### Maximum gap near the Fermi level, maximum atomic spin moment and maximum shift of a host atom for a set of nitrogen vacancies in crystals that contain nitrogen

What follows is a table of 6 nitrogen vacancies in crystals that contain nitrogen with their maximum gap near the Fermi level, maximum atomic spin moment and maximum shift of a host atom, each value calculated with PBEsol in the unnamed code.

```json
[
  {"crystal": "AlBN2", "crystal structure": "Pmc2_1", "defect": "N vacancy (next to 2 Al and 2 B), cell of 63 atoms", "max. gap near the Fermi level (eV)": 1.8, "max. spin moment of an atom (μB)": 0.057, "max. shift of a host atom (Å)": 0.273},
  {"crystal": "Mg2SiSnN4", "crystal structure": "Pc", "defect": "N vacancy (site 1 of 4), cell of 31 atoms", "max. gap near the Fermi level (eV)": 1.2, "max. spin moment of an atom (μB)": 0.056, "max. shift of a host atom (Å)": 0.181},
  {"crystal": "Mg3ZnSi4N8", "crystal structure": "P1", "defect": "N vacancy (site 2 of 8), cell of 31 atoms", "max. gap near the Fermi level (eV)": 1.7, "max. spin moment of an atom (μB)": 0.068, "max. shift of a host atom (Å)": 0.139},
  {"crystal": "GaAlN2", "crystal structure": "P-4m2", "defect": "N vacancy, cell of 31 atoms", "max. gap near the Fermi level (eV)": 2.3, "max. spin moment of an atom (μB)": 0.057, "max. shift of a host atom (Å)": 0.101},
  {"crystal": "ScAlN2", "crystal structure": "Pna2_1", "defect": "N vacancy (site 2 of 2), cell of 31 atoms", "max. gap near the Fermi level (eV)": 1.4, "max. spin moment of an atom (μB)": 0.080, "max. shift of a host atom (Å)": 0.092},
  {"crystal": "ScAl2N3", "crystal structure": "P6_3mc", "defect": "N vacancy (next to 1 Al and 3 Sc), cell of 47 atoms", "max. gap near the Fermi level (eV)": 1.3, "max. spin moment of an atom (μB)": 0.086, "max. shift of a host atom (Å)": 0.067}
]
```

The maximum atomic spin moment tends to move opposite to the maximum shift of a host atom, in the sense that crystals whose maximum shift of a host atom is larger mostly have a smaller maximum atomic spin moment. The N vacancy in AlBN2 and the N vacancy in Mg2SiSnN4 go against the trend. With a maximum shift of a host atom of 0.273 Å, the N vacancy in AlBN2 lies above the N vacancy in Mg2SiSnN4 at 0.181 Å, while its maximum atomic spin moment is larger, at 0.057 μB against 0.056 μB. The maximum shift of a host atom ranges from 0.067 Å for the N vacancy in ScAl2N3 up to 0.273 Å for the N vacancy in AlBN2.